The table below lists the volume per atom, density of states near the Fermi level and density of 16 crystals of space group R-3m, all calculated with PBEsol in Quantum ESPRESSO.

| crystal | volume per atom (Å³) | DOS within 0.2 eV of the Fermi level (states/eV per atom) | density (g/cm³) |
|---|---|---|---|
| Bi | 34.44 | 0.115 | 10.08 |
| GeSb2Te4 | 28.79 | 0.326 | 6.81 |
| Cd | 21.17 | 0.334 | 8.82 |
| Nb4Te3 | 20.60 | 1.091 | 8.69 |
| NaVSe2 | 20.28 | 1.095 | 4.75 |
| Ti2Al3 | 16.27 | 1.022 | 3.61 |
| Zr2SiC | 15.76 | 0.346 | 5.86 |
| AlCu2Pt | 13.19 | 0.390 | 10.99 |
| Cu3Au | 13.07 | 0.305 | 12.31 |
| CdAgO2 | 12.61 | 0.762 | 8.31 |
| Zr2Hf2C3N | 12.27 | 0.151 | 9.97 |
| Zr3NbC4 | 12.24 | 0.268 | 7.03 |
| Zr4MoC5 | 12.12 | 0.248 | 7.14 |
| Zr2Nb2CN3 | 11.34 | 0.350 | 7.73 |
| Zr3TiN4 | 11.19 | 0.328 | 7.01 |
| TiVN2 | 8.85 | 0.525 | 5.95 |

No clear relation between the density and the volume per atom is apparent in this table. Density is the mean atomic mass divided by the volume per atom. When the mass is given in u and the volume in Å³, the result is converted to g/cm³ by multiplying by 1.6605. The volumes per atom range from 8.85 Å³ for TiVN2 to 34.44 Å³ for Bi.